# Calculated electron affinity and minimum direct gap of films that contain oxygen

The following 7 films that contain oxygen were calculated with PBE0, using the unnamed plane-wave code. For each crystal the table shows the electron affinity and minimum direct gap. Structural relaxation was done beforehand with PBEsol.

| crystal | crystal structure | film | electron affinity (eV) | minimum direct gap (eV) |
|---|---|---|---|---|
| Si2N2O(110) | Cmc2_1 | 9.4 Å | 2.1 | 6.1 |
| LaAlO3(11-20) | R-3c | 10.7 Å | 1.7 | 6.0 |
| SiGeO4(110) | I4_1md | 6.5 Å | 4.5 | 5.6 |
| TiO2(100) | Pbcn | 9.1 Å | 4.5 | 4.8 |
| AlBiO3(11-20) | R3c | 10.7 Å | 2.9 | 4.1 |
| Ti2GeSnO8(010) | Immm | 9.8 Å | 5.6 | 3.4 |
| TiGeO4(010) | Cmmm | 9.6 Å | 5.9 | 3.1 |

The electron affinity and the minimum direct gap tend to move in opposite directions here: a larger electron affinity usually comes with a smaller minimum direct gap. The trend does not hold for SiGeO4(110) and AlBiO3(11-20). The electron affinity is 4.5 eV for SiGeO4(110) and 2.9 eV for AlBiO3(11-20), while the minimum direct gap is 5.6 eV and 4.1 eV respectively, so the minimum direct gap of SiGeO4(110) is larger. Of the crystals in the table, 3 contain germanium. Their mean electron affinity is 5.3 eV, while the others average 2.8 eV. The electron affinity is largest for TiGeO4(010) (5.9 eV) and smallest for LaAlO3(11-20) (1.7 eV).